**Crystals that contain mercury: bulk modulus, shear modulus and elastic constant C44**

Here we list 10 crystals that contain mercury together with their bulk modulus, shear modulus and elastic constant C44. The values are results of Stillinger-Weber calculations that we run in LAMMPS.

```
crystal,structure,bulk modulus (GPa),shear modulus (GPa),C44 (GPa)
Cd2HgSe2S,I-4m2,55.32,29.19,33.2
Cd3Hg4Se3S4,R3m,59.41,27.45,24.6
HgCdSe2,P3m1,52.58,24.62,22.2
Cd3HgTe2Se2,P3m1,47.20,22.25,20.3
Zn5HgTe5S,P3m1,58.20,21.05,20.1
Hg5Se4S,R3m,54.64,19.75,17.8
Hg6Se5S,P3m1,54.12,19.61,17.7
Hg6TeSe3S2,P3m1,53.50,18.27,17.3
Hg8Te2Se3S3,P3m1,52.56,17.56,17.0
HgZnTe2,P6_3mc,48.00,17.08,13.7
```

Each crystal holds the same place in the order by elastic constant C44 as in the order by shear modulus.